Calculated effective electron mass and minimum direct gap of sheets that contain indium

For each of 9 sheets that contain indium, the table records the effective electron mass and minimum direct gap as calculated with LDA in SIESTA 5.4.2. All structures used here had first been relaxed with r2SCAN+D3(BJ).

| crystal | form | electron mass (mₑ) | minimum direct gap (eV) |
|---|---|---|---|
| InSe | 4 layers | 0.29 | 1.37 |
| GaInSe2 | 3 layers | 0.13 | 0.82 |
| GaIn3Te4 | 2 layers | 0.12 | 0.90 |
| In2Se3 | single layer | 0.19 | 1.28 |
| In2TeSe | 2 layers | 0.13 | 0.93 |
| Ga3In3Te2Se4 | single layer | 0.15 | 1.28 |
| InTe | 3 layers | 0.11 | 0.74 |
| Ga3InSe4 | 2 layers | 0.13 | 1.30 |
| In2SeS | 2 layers | 0.17 | 1.14 |

- The minimum direct gap is largest for InSe and smallest for InTe, the two values being 1.37 eV and 0.74 eV.
- As a rule, though not without exceptions, the crystals whose effective electron mass is larger also have the larger minimum direct gap.
- The tendency does not hold for In2SeS and Ga3InSe4. With an effective electron mass of 0.17 mₑ, In2SeS exceeds Ga3InSe4 (0.13 mₑ), while its minimum direct gap of 1.14 eV is smaller than the 1.30 eV of Ga3InSe4.
- Splitting the table gives a mean minimum direct gap of 0.96 eV for the 4 crystals that contain tellurium and of 1.18 eV for all others.